# Sheets that contain tin compared by minimum direct gap, electron affinity and ionisation energy

Each row of the table belongs to one of 13 sheets that contain tin and shows its minimum direct gap, electron affinity and ionisation energy, as VASP calculates them with LDA. The crystal structures come from an earlier relaxation with PBEsol.

| crystal | minimum direct gap (eV) | electron affinity (eV) | ionisation energy (eV) |
|---|---|---|---|
| SnPHO3 | 4.1 | 2.31 | 6.282 |
| SnO | 2.8 | 3.22 | 5.639 |
| SnPHS3 | 2.1 | 3.92 | 5.934 |
| PtSnS4 | 1.7 | 5.09 | 6.229 |
| SnPHSe3 | 1.5 | 4.15 | 5.489 |
| Hf2PtSnS8 | 1.3 | 5.57 | 6.436 |
| ZrHf2SnS8 | 1.1 | 5.82 | 6.627 |
| HfSnS4 | 0.9 | 6.50 | 6.674 |
| ZrSnS4 | 0.8 | 6.52 | 6.669 |
| Sn3Se4S2 | 0.8 | 5.47 | 6.228 |
| Hf2TiSnS8 | 0.6 | 6.01 | 6.441 |
| Sn2TeSe | 0.5 | 3.74 | 4.247 |
| GeSnSe4 | 0.3 | 5.76 | 5.912 |

The lowest ionisation energy belongs to Sn2TeSe (4.247 eV), the highest ionisation energy to HfSnS4 (6.674 eV). When we move to crystals whose electron affinity is larger, the ionisation energy mostly becomes higher too. Compare SnPHSe3 with SnPHO3: the electron affinity is 4.15 eV for SnPHSe3 and 2.31 eV for SnPHO3, while the ionisation energy is 5.489 eV and 6.282 eV. So the crystal with the larger electron affinity here has the lower ionisation energy. Crystals that contain sulfur, 8 in this table, reach a mean ionisation energy of 6.405 eV, while the others average 5.514 eV.